# Computed values for crystals of space group P-6m2: maximum atomic spin moment and density of states near the Fermi level

For 8 crystals of space group P-6m2, the maximum atomic spin moment and density of states near the Fermi level were calculated with r2SCAN. The calculations were done in the unnamed plane-wave code. The table shows the results. The mean atomic mass is listed for reference. It was not computed. It is fixed by the formula.

| crystal | max. spin moment of an atom (μB) | mean atomic mass (u) | DOS within 0.2 eV of the Fermi level (states/eV per atom) |
|---|---|---|---|
| Eu3BiP | 6.82 | 139.2 | 0.555 |
| Mn3Fe3Sn2 | 3.66 | 71.2 | 0.571 |
| TiPbN2 | 0.86 | 70.8 | 0.680 |
| CoPdRu2Si2 | 1.09 | 70.6 | 0.789 |
| Cr3Fe3Sn2 | 2.69 | 70.1 | 0.452 |
| Ni2BrN | 1.46 | 52.8 | 0.476 |
| TiV2CN2 | 0.48 | 31.6 | 0.384 |
| Ti3CrN4 | 2.42 | 31.5 | 0.445 |

There is a trend here. As the density of states near the Fermi level goes up, the mean atomic mass tends to go up too. Expect some exceptions. Not every pair follows the trend. For CoPdRu2Si2 the density of states near the Fermi level is 0.789 states/eV per atom and the mean atomic mass is 70.6 u. For Eu3BiP they are 0.555 states/eV per atom and 139.2 u. So CoPdRu2Si2 has the higher density of states near the Fermi level, but its mean atomic mass is lower. Start with the extremes. CoPdRu2Si2 has the highest density of states near the Fermi level in the table, at 0.789 states/eV per atom. TiV2CN2 has the lowest, at 0.384 states/eV per atom.